Table: defect formation energy and maximum shift of a host atom for point defects in crystals that contain indium

Below are calculated defect formation energy and maximum shift of a host atom for 10 point defects in crystals that contain indium. The method throughout is SevenNet-0, and the code is SevenNet 0.13.0.

```
crystal      crystal structure                                                       defect  defect formation energy (eV)  max. shift of a host atom (Å)
GaInCdSe4                  I-4                            Li interstitial, cell of 36 atoms                        −1.984                          0.158
In                         fcc                             O interstitial, cell of 28 atoms                        −1.983                          0.163
GaInSb2                    R3m  Ga-on-Sb antisite (next to 1 Ga and 3 In), cell of 28 atoms                         0.692                          0.160
ScGaInN3                  P3m1                          In-on-Ga antisite, cell of 24 atoms                         0.807                          0.159
In3AsP2                   Imm2    P-on-In antisite (next to 1 As and 3 P), cell of 30 atoms                         1.109                          0.238
InSb                  wurtzite                                 In vacancy, cell of 35 atoms                         1.220                          0.335
ScInCo6N2               P4/mmm                                 Sc vacancy, cell of 39 atoms                         1.956                          0.146
Al8GaInAs10                 Cm                   Al vacancy (site 3 of 8), cell of 39 atoms                         2.384                          0.272
AlGaIn2N4                 P2_1                            Al interstitial, cell of 33 atoms                         3.116                          1.291
Sc2AlInO6                   R3                    O vacancy (site 1 of 2), cell of 39 atoms                         4.532                          0.367
```

Of all the entries, the O vacancy in Sc2AlInO6 has the highest defect formation energy, at 4.532 eV, and the Li interstitial in GaInCdSe4 has the lowest, at −1.984 eV. If you sort by maximum shift of a host atom, you will see the defect formation energy climb along with it for most of the crystals, though not for every one. Take the O interstitial in In (maximum shift of a host atom 0.163 Å, defect formation energy −1.983 eV) and the Sc vacancy in ScInCo6N2 (maximum shift of a host atom 0.146 Å, defect formation energy 1.956 eV). The first has the larger maximum shift of a host atom, but its defect formation energy is lower, which goes against the trend.

The defects are neutral, and their energies are for atoms exchanged with the pure elements.